## Volume per atom and density of states near the Fermi level of crystals that contain titanium

Calculations with LDA, run in SIESTA, supply the volume per atom and density of states near the Fermi level of the 11 crystals that contain titanium in the table.

| crystal | volume per atom (Å³) | DOS within 0.2 eV of the Fermi level (states/eV per atom) |
|---|---|---|
| HfTi3Si2Ge2 (Pm) | 15.36 | 0.280 |
| TiNbAl4 (Amm2) | 15.31 | 0.411 |
| TiIr7 (Fm-3m) | 13.84 | 0.601 |
| Hf2Ti2CN3 (R3m) | 10.35 | 0.332 |
| Ba2TiNbO6 (P4/mmm) | 12.83 | 0.189 |
| TiPdSiGe (Pmn2_1) | 14.54 | 0.339 |
| TiC (P6_3/mmc) | 11.61 | 0.132 |
| Hf4TiN5 (I4/mmm) | 10.82 | 0.328 |
| TiRu4Mo3 (Cmmm) | 14.11 | 0.597 |
| TiSnS4 (C2/m) | 19.54 | 0.221 |
| ZrTiMoC (P-6m2) | 14.23 | 0.902 |

The volume per atom varies from crystal to crystal without any evident link to the density of states near the Fermi level. A mean volume per atom of 12.06 Å³ characterizes the 3 crystals that contain carbon, while the remaining crystals average 14.54 Å³. Of all entries, TiSnS4 shows the largest volume per atom (19.54 Å³), while Hf2Ti2CN3 shows the smallest (10.35 Å³).